# Summary of change in volume per atom and distance to the site's neighbours for point defects in crystals that contain aluminium

The table lists the change in volume per atom and distance to the site's neighbours of 17 point defects in crystals that contain aluminium, calculated with PET-OMAD-S in UPET.

```
crystal,crystal structure,defect,change in volume (%),mean distance to neighbours (Å)
AlGa3As2N2,P3m1,25% Te,3.234,3.2159
AlGa5In2,Fmmm,5% Hg,1.307,3.0768
MgAl3,Cmmm,"Zn-doped, cell of 32 atoms",-0.968,2.8667
Al3CuAg2,P3m1,"Ga-doped, cell of 24 atoms",0.095,2.8202
Al4NiCu3,P4/mmm,6.25% In,1.652,2.7851
Al3Ru2,I4/mmm,6.67% Ga,0.047,2.7700
TiAl6Mo,C2/m,"Zn-doped, cell of 24 atoms",-0.308,2.7700
AlGaIn2Sb4,P-42m,12.5% Mg,-0.245,2.7675
Al2SbAs,P-4m2,"Sn-doped, cell of 32 atoms",1.181,2.7166
Al2Co,P2/m,"Si-doped, cell of 24 atoms",-0.731,2.6288
Al4Cu15,P4/mmm,25% Zn,-0.344,2.5588
Al3GaAs2N2,R3m,"S-doped, cell of 32 atoms",4.713,2.4211
InAlN2,Cm,"P-doped, cell of 32 atoms",3.775,2.3189
Al3Ga4P7,R3m,25% Si,-1.075,2.2946
Al2HgS4,spinel,25% Co,-3.747,2.2893
TiNbAlC,P-6m2,25% N,-0.905,2.1171
Al2B3N5,Cm,16.7% Si,4.573,1.7535
```

For distance to the site's neighbours, the extremes were AlGa3As2N2 with 25% Te at 3.2159 Å and Al2B3N5 with 16.7% Si at 1.7535 Å. Across the table, the distance to the site's neighbours gave no clear indication of the change in volume per atom. With almost equal distance to the site's neighbours (2.3189 Å for P-doped InAlN2, 2.2893 Å for Al2HgS4 with 25% Co), the two differed clearly in change in volume per atom, at 3.775 % and −3.747 %.